Crystals that contain oxygen: mean nearest-neighbour distance and band gap

This brief collects calculated values of mean nearest-neighbour distance and band gap for 15 crystals that contain oxygen. All calculations were done with r2SCAN in GPAW 26.7.0.

```
crystal             structure  mean nearest-neighbour distance (Å)  band gap (eV)
SrAgCO3F                P-6m2                                1.796            2.3
RbO               zinc blende                                2.726            0.0
BaTaNO2                P4/mmm                                2.224            0.7
SrRu2O6                 P-31m                                1.993            0.0
TiSi2GeO8                Immm                                1.816            2.1
Sr2HfRuO6                I4/m                                2.121            0.0
Ba2TaInO6               Fm-3m                                2.199            4.8
AlInO3       cubic perovskite                                1.989            0.0
NbWO4                   I-4m2                                1.987            0.0
ZrHfO4                   P2_1                                2.080            4.3
CaZrO3       cubic perovskite                                2.222            3.9
Cs5Rb6NaO12              Pmm2                                2.161            1.7
BeO               zinc blende                                1.655            7.7
BaSrHfGeO6              F-43m                                2.117            4.8
GeSnO4                    I-4                                1.786            3.5
```

In this table, the band gap and the mean nearest-neighbour distance show no clear relation to each other.